The table below lists the mean nearest-neighbour distance and density of states near the Fermi level of 12 films with (0001) faces. All values were calculated with PBEsol in GPAW.

\begin{tabular}{lrrrr}
\hline
crystal & crystal structure & film & mean nearest-neighbour distance (Å) & DOS within 0.2 eV of the Fermi level (states/eV per atom) \\
\hline
Sb(0001) & R-3m & 14.7 Å & 2.9141 & 0.118 \\
Al(0001) & P6\_3/mmc & 7.1 Å & 2.8264 & 0.381 \\
HfTi3(0001) & P6\_3/mmc & 9.3 Å & 2.7576 & 1.572 \\
Pd(0001) & P6\_3/mmc & 15.8 Å & 2.7357 & 2.236 \\
Cu2AgAu2(0001) & – & 12 Å, Cu at the surface & 2.6882 & 0.312 \\
CuAu2(0001) & P-3m1 & 6.6 Å & 2.6601 & 0.314 \\
TaGe2(0001) & – & 11 Å, Ge at the surface & 2.6048 & 0.711 \\
TaNbSi4(0001) & – & 9 Å, Ta at the surface & 2.5798 & 0.769 \\
NbCrSi4(0001) & – & 9 Å, Cr at the surface & 2.4961 & 0.672 \\
NbMo3(0001) & R-3m & 3.7 Å & 2.4531 & 0.976 \\
CoNi2(0001) & CdI2 type & 6.0 Å & 2.4249 & 1.380 \\
Ga13C2(0001) & R-3m & 11.9 Å & 2.1622 & 0.243 \\
\hline
\end{tabular}

The largest mean nearest-neighbour distance is found for Sb(0001) and the smallest for Ga13C2(0001), with values of 2.9141 Å and 2.1622 Å. Knowing the mean nearest-neighbour distance of a crystal here does not say much about its density of states near the Fermi level.